### Results for films that contain gallium: minimum direct gap and electron affinity

Using the unnamed code with r2SCAN, we computed the minimum direct gap and electron affinity of 11 films that contain gallium. The table gives the values. The structures used here had been relaxed beforehand with PBEsol.

```
crystal,crystal structure,film,minimum direct gap (eV),electron affinity (eV)
Ga3AlAs4(11-20),R3m,6.0 Å,0.72,4.9
AlGaIn2As4(010),Cm,10.4 Å,1.33,4.1
Ga2AsP(110),I-42d,17.7 Å,1.55,4.1
ZnGa2S4(101),I-42m,4.6 Å,2.48,4.1
AlGa2BAs4(11-20),P3m1,7.7 Å,1.59,4.0
MgGaInO4(11-20),R3m,8.4 Å,2.36,3.9
Ga3InSb2AsP(010),Cm,4.2 Å,1.82,3.7
Ga3AlN4(010),Cm,6.3 Å,2.49,3.6
GaIn2As3(11-20),P3m1,4.2 Å,2.04,3.5
AlGaAg2As2I2(100),C2,6.1 Å,1.75,3.5
ScGaO3(11-20),R3c,5.2 Å,3.52,3.3
```

- The largest electron affinity in the table was found for Ga3AlAs4(11-20), at 4.9 eV. The smallest electron affinity was that of ScGaO3(11-20), at 3.3 eV.
- On the whole, the electron affinity tended to be smaller where the minimum direct gap was larger.
- The trend did not hold for ZnGa2S4(101) and AlGaAg2As2I2(100): ZnGa2S4(101) had the larger minimum direct gap (2.48 eV, against 1.75 eV for AlGaAg2As2I2(100)), but its electron affinity, 4.1 eV, was larger than that of AlGaAg2As2I2(100), 3.5 eV.